# Distance to the site's neighbours and change in volume per atom for point defects in crystals that contain gallium: calculated values

The table below lists distance to the site's neighbours and change in volume per atom for 9 point defects in crystals that contain gallium, all calculated with PET-OMAD-S in UPET.

| crystal | crystal structure | defect | mean distance to neighbours (Å) | change in volume (%) |
|---|---|---|---|---|
| AlGa3SbAs3 | P3m1 | Sn-doped, cell of 32 atoms | 2.6284 | 1.6 |
| InGaZnO4 | R3m | 3.57% F | 2.1884 | 0.7 |
| Nb3Ga2 | P4/mbm | Hf-doped, cell of 30 atoms | 2.7292 | 0.7 |
| AlGaInSb3 | Cm | Ge-doped, cell of 36 atoms | 2.5319 | −1.0 |
| GaInSb2 | P-4m2 | 25% Ge | 2.6797 | −1.8 |
| AlGa2Sb2As | P3m1 | Ge-doped, cell of 24 atoms | 2.4351 | −1.8 |
| AlGa3In2N6 | Cm | Ge-doped, cell of 36 atoms | 1.9010 | −1.9 |
| Al3GaP4 | Cc | 6.25% C | 2.0341 | −3.0 |
| GaN | wurtzite | B-doped, cell of 36 atoms | 1.6511 | −3.2 |

At one end of the distance to the site's neighbours range we find Hf-doped Nb3Ga2 with 2.7292 Å, and at the other end B-doped GaN with 1.6511 Å. On the whole, the change in volume per atom follows the distance to the site's neighbours: a crystal with a larger distance to the site's neighbours usually has a larger change in volume per atom. The tendency does not hold for GaInSb2 with 25% Ge and InGaZnO4 with 3.57% F. The distance to the site's neighbours is 2.6797 Å for GaInSb2 with 25% Ge and 2.1884 Å for InGaZnO4 with 3.57% F, while the change in volume per atom is −1.8 % and 0.7 % respectively, so the change in volume per atom of GaInSb2 with 25% Ge is smaller. Averaged over the 4 crystals that contain antimony, the distance to the site's neighbours is 2.5688 Å, compared with 2.1008 Å for the rest.